Calculated maximum shift of a host atom and gap between filled and empty levels of oxygen interstitials

For 10 oxygen interstitials I computed maximum shift of a host atom and gap between filled and empty levels at the PBEsol level in VASP. The table gives the values.

```
crystal    crystal structure                                                                   defect  max. shift of a host atom (Å)  gap between filled and empty levels (eV)
AlP                     Imm2  O interstitial, −1% biaxial strain in the (110) plane, cell of 33 atoms                           0.46                                       1.2
Ga2InAs3                  Pm                                         O interstitial, cell of 25 atoms                           0.46                                       0.1
GaP              zinc blende                                         O interstitial, cell of 33 atoms                           0.47                                       1.3
Al3InSb4               P-43m                                         O interstitial, cell of 33 atoms                           0.57                                       0.8
AlGaO3                   R-3                                         O interstitial, cell of 41 atoms                           0.72                                       3.5
ZnCO3                   R-3c                                         O interstitial, cell of 41 atoms                           0.73                                       3.4
Mg2Zn3O5                Imm2                                         O interstitial, cell of 31 atoms                           0.74                                       1.5
GaCu2BSe4                I-4                                         O interstitial, cell of 33 atoms                           0.75                                       1.0
GeO2                P4_2/mnm                                         O interstitial, cell of 25 atoms                           0.82                                       1.6
MgMnO2                P2_1/m                                         O interstitial, cell of 33 atoms                           0.83                                       0.8
```

With maximum shifts of a host atom of 0.73 Å and 0.74 Å, the O interstitial in ZnCO3 and the O interstitial in Mg2Zn3O5 are nearly alike in this respect, but not in gap between filled and empty levels, which is 3.4 eV and 1.5 eV. I see no clear relation between the maximum shift of a host atom and the gap between filled and empty levels in this table. I separated the 5 crystals that contain oxygen from the rest. Their mean maximum shift of a host atom is 0.77 Å, that of the rest 0.54 Å.